For 6 point defects in crystals that contain tin, the distance to the site's neighbours and change in volume per atom were calculated with PBE+D3(BJ) using the unnamed code, and the results are given in the following table.

| crystal | crystal structure | defect | mean distance to neighbours (Å) | change in volume (%) |
|---|---|---|---|---|
| Sn2Se3S | P3m1 | 12.5% Bi | 2.83 | 1.338 |
| TiSnSe2S2 | P3m1 | Ta-doped, cell of 24 atoms | 2.54 | −0.103 |
| PtSnSeS3 | P3m1 | As-doped, −0.8% biaxial strain in the (0001) plane, cell of 24 atoms | 2.71 | 0.787 |
| Hf2Sn2Se3S5 | Cm | As-doped, cell of 24 atoms | 2.67 | −1.563 |
| Sn2TeSeS2 | P3m1 | Br-doped, cell of 36 atoms | 2.92 | 2.057 |
| PtSnSe3S | P3m1 | P-doped, cell of 24 atoms | 2.39 | −2.198 |

The change in volume per atom and the distance to the site's neighbours generally rose together: a larger change in volume per atom mostly went with a larger distance to the site's neighbours. One exception was Ta-doped TiSnSe2S2, whose change in volume per atom of −0.103 % was larger than the −1.563 % of As-doped Hf2Sn2Se3S5, while its distance to the site's neighbours, 2.54 Å, was smaller than that of As-doped Hf2Sn2Se3S5, 2.67 Å. The distance to the site's neighbours ranged from 2.39 Å for P-doped PtSnSe3S to 2.92 Å for Br-doped Sn2TeSeS2.